# Computed change in volume per atom and density of states near the Fermi level for fluorine-doped crystals

The values below are calculated with PBE in VASP and cover the change in volume per atom and density of states near the Fermi level of 13 fluorine-doped crystals.

| crystal | crystal structure | defect | change in volume (%) | DOS within 0.4 eV of the Fermi level (states/eV per atom) |
|---|---|---|---|---|
| Zr4C3N | Pm-3m | F-doped, cell of 32 atoms | 0.60 | 0.2 |
| Ti4C3N | Pm-3m | F-doped, cell of 32 atoms | 1.36 | 0.3 |
| TiIrO4 | Pmmm | F-doped, cell of 24 atoms | 0.80 | 0.3 |
| TiNbIr2O8 | Cmmm | F-doped, cell of 24 atoms | 1.13 | 0.3 |
| LiTiO2 | P4/mmm | F-doped, cell of 32 atoms | 0.98 | 0.3 |
| TaW2N3 | P-6m2 | F-doped, cell of 24 atoms | 2.76 | 0.4 |
| Ti3CN2 | P-3m1 | F-doped, cell of 24 atoms | 1.84 | 0.4 |
| ZrTiN2 | R-3m | F-doped, cell of 28 atoms | 1.45 | 0.4 |
| Ta2AlMoN2 | P4mm | F-doped, cell of 24 atoms | 1.46 | 0.5 |
| IrO2 | P4_2/mnm | F-doped, cell of 24 atoms | 1.18 | 0.5 |
| TiH2 | fluorite | F-doped, cell of 24 atoms | 4.44 | 0.5 |
| TiO | Pm-3m | F-doped, cell of 24 atoms | 1.73 | 0.6 |
| W2C | P-31m | F-doped, cell of 27 atoms | 2.09 | 0.6 |

The change in volume per atom ranges from 0.60 % for F-doped Zr4C3N to 4.44 % for F-doped TiH2. A higher density of states near the Fermi level largely goes together with a larger change in volume per atom, though not for every pair of crystals. The tendency does not hold for F-doped Ta2AlMoN2 and F-doped TaW2N3. With a density of states near the Fermi level of 0.5 states/eV per atom, F-doped Ta2AlMoN2 exceeds F-doped TaW2N3 (0.4 states/eV per atom) in this respect, but its change in volume per atom of 1.46 % is smaller than that of F-doped TaW2N3, which is 2.76 %.